The band gaps of crystals of space group Pm that contain nitrogen

Calculations with LDA in VASP supplied the band gaps for the 14 crystals of space group Pm that contain nitrogen listed here. Before these calculations, the structures were relaxed with a different method, PBE. The mean atomic mass is included for reference. It depends only on the formula and not on any calculation.

| crystal | mean atomic mass (u) | band gap (eV) |
|---|---|---|
| Ta2WCN2 | 98 | 0.000 |
| Ta2NbCN2 | 82 | 0.000 |
| ZrTa2CN2 | 82 | 0.000 |
| TiTa2CN2 | 75 | 0.000 |
| TaNb3N4 | 64 | 0.000 |
| NbCr2RuCN | 54 | 0.000 |
| AlGaIn2N4 | 48 | 0.804 |
| Ga3InN4 | 48 | 0.834 |
| HfSiGe3SnN8 | 47 | 1.388 |
| YGa3N4 | 44 | 1.129 |
| Si5PbN8 | 33 | 1.465 |
| HfSi5N8 | 31 | 2.751 |
| ZrSi5N8 | 25 | 2.504 |
| Si5GeN8 | 23 | 3.821 |

For the 5 members of the table that contain silicon, the mean band gap comes to 2.386 eV. The other crystals reach a mean of 0.307 eV. A larger band gap usually goes along with a lower mean atomic mass, although the pattern is not strict. The tendency does not hold everywhere. For HfSiGe3SnN8, the band gap is 1.388 eV, above the 1.129 eV of YGa3N4, but the mean atomic mass of HfSiGe3SnN8, 47 u, is higher than that of YGa3N4, 44 u. As a rule, LDA yields band gaps that are somewhat smaller than the measured values.